For 8 crystals of space group Fd-3m, formation energy, band gap and lattice parameter a were calculated with GPAW 26.7.0 at the PBEsol+D3(BJ) level, and the results are collected below.

```
crystal  formation energy (eV/atom)  band gap (eV)  a (Å)
GeO2                         −1.446          2.474  8.004
SiO2                         −2.737          5.456  7.462
LiCd                         −0.280          0.000  6.458
SnO2                         −1.207          1.738  8.807
LiAl                         −0.185          0.000  6.232
LiGa                         −0.388          0.000  6.080
LiZn                         −0.215          0.000  5.940
CO2                          −0.397          3.978  6.307
```

Taking the 4 crystals that contain oxygen separately, their mean band gap is 3.412 eV, and that of the others 0.000 eV. Crystals with a larger band gap mostly have a lower formation energy, though not in every case. For CO2 and GeO2, things go the other way: CO2 leads in band gap with 3.978 eV against 2.474 eV, but its formation energy is higher, at −0.397 eV/atom compared with −1.446 eV/atom.

As is usual for PBEsol+D3(BJ), the band gaps here are likely smaller than measured ones.